# A table of bulk modulus and mean nearest-neighbour distance for elemental crystals

The table below lists the bulk modulus and mean nearest-neighbour distance of 9 elemental crystals. All values were calculated with AM05 using VASP 6.6.1.

| crystal | structure | bulk modulus (GPa) | mean nearest-neighbour distance (Å) |
|---|---|---|---|
| Bi | Pm-3m | 51.31 | 3.2281 |
| Sn | fcc | 55.71 | 3.3405 |
| Ge | P4_32_12 | 57.14 | 2.4943 |
| Co | hcp | 245.38 | 2.4322 |
| Ni | fcc | 226.95 | 2.4455 |
| Si | diamond | 92.90 | 2.3542 |
| Ge | diamond | 65.60 | 2.4711 |
| Se | Pm-3m | 78.83 | 2.7869 |
| Ge | P6_3/mmc | 65.48 | 2.4665 |

The bulk modulus of Co, 245.38 GPa, is the highest in the table, while that of Bi, 51.31 GPa, is the lowest. If we compare the bulk modulus with the mean nearest-neighbour distance, we see a general tendency for a higher bulk modulus to come with a smaller mean nearest-neighbour distance. An exception is Se. Its bulk modulus (78.83 GPa) is higher than that of Ge (P6_3/mmc) (65.48 GPa), while its mean nearest-neighbour distance (2.7869 Å) is larger than that of Ge (P6_3/mmc) (2.4665 Å).